### Crystals of space group Pm that contain silicon, calculated density and density of states near the Fermi level

Unnamed-code calculations with r2SCAN provided the density and density of states near the Fermi level of the 6 crystals of space group Pm that contain silicon in the table.

| crystal | density (g/cm³) | DOS within 0.2 eV of the Fermi level (states/eV per atom) |
|---|---|---|
| HfTi2MoSi4 | 6.65 | 0.49 |
| CoNi3SiGe3 | 7.78 | 0.30 |
| Co2NiIrSi4 | 8.12 | 0.29 |
| PdRu3Si2Ge2 | 8.84 | 0.40 |
| NiPt3SiGe3 | 12.04 | 0.28 |
| PdPt3SiGe3 | 12.13 | 0.25 |

Crystals with a higher density generally have a lower density of states near the Fermi level. Contrary to this tendency, the density of states near the Fermi level of PdRu3Si2Ge2 (0.40 states/eV per atom) is higher than that of CoNi3SiGe3 (0.30 states/eV per atom), even though the density of PdRu3Si2Ge2 (8.84 g/cm³) is higher than that of CoNi3SiGe3 (7.78 g/cm³).